Crystals of space group Pm that contain phosphorus: calculated mean nearest-neighbour distance and band gap

Listed are 9 crystals of space group Pm that contain phosphorus with their mean nearest-neighbour distance and band gap, as calculated by AM05 in SIESTA 5.4.2.

```
crystal        mean nearest-neighbour distance (Å)  band gap (eV)
CsRbP2H4O8                                   1.464          5.335
Na2PNO6                                      1.573          2.907
Rb2PNO6                                      1.680          3.000
Cs2PNO6                                      1.718          3.041
SiGe5P8                                      2.327          0.000
Al2Ga5InSb2P6                                2.426          0.000
Ga4SbAsP2                                    2.426          0.291
Al2GaIn5Sb2P6                                2.514          0.000
In4Sb2AsP                                    2.663          0.000
```

The largest mean nearest-neighbour distance in the table is found for In4Sb2AsP (2.663 Å), the smallest for CsRbP2H4O8 (1.464 Å). A larger mean nearest-neighbour distance mostly goes with a smaller band gap. The tendency does not hold for Cs2PNO6 compared with Na2PNO6. With mean nearest-neighbour distance values of 1.718 Å and 1.573 Å, their band gaps are 3.041 eV and 2.907 eV, so the band gap of Cs2PNO6 is larger.